Calculated maximum zone-centre phonon frequency without LO shift, elastic constant C12 and elastic constant C11 of crystals of three elements

The table lists the maximum zone-centre phonon frequency without LO shift, elastic constant C12 and elastic constant C11 of 12 crystals of three elements, calculated with PET-MAD-S 1.6 in UPET 0.3.1.

| crystal | structure | max. phonon at Γ, no LO shift (cm⁻¹) | C12 (GPa) | C11 (GPa) |
|---|---|---|---|---|
| LaTeF | P4/nmm | 258 | 58 | 110 |
| AlIn5P6 | P3m1 | 435 | 51 | 114 |
| GaIn5P6 | P3m1 | 361 | 50 | 112 |
| ZrHfN2 | P4/mmm | 493 | 199 | 378 |
| BaSrGe6 | Fm-3m | 176 | 34 | 83 |
| TlPt5Pb | P4/mmm | 156 | 130 | 185 |
| MgPbS2 | R-3m | 266 | 39 | 106 |
| ScTaC2 | R-3m | 696 | 104 | 439 |
| HgPbS2 | P4/mmm | 171 | 53 | 96 |
| KAlF4 | I-4m2 | 787 | 26 | 49 |
| Al5In2As7 | I-4m2 | 384 | 26 | 119 |
| ZnAgP | half-Heusler | 176 | 70 | 109 |

The values of maximum zone-centre phonon frequency without LO shift span from 787 cm⁻¹ for KAlF4 down to 156 cm⁻¹ for TlPt5Pb. The table shows no clear relation between the elastic constant C11 and the maximum zone-centre phonon frequency without LO shift. The 3 crystals that contain aluminium have a mean maximum zone-centre phonon frequency without LO shift of 535 cm⁻¹. The others have a mean maximum zone-centre phonon frequency without LO shift of 306 cm⁻¹.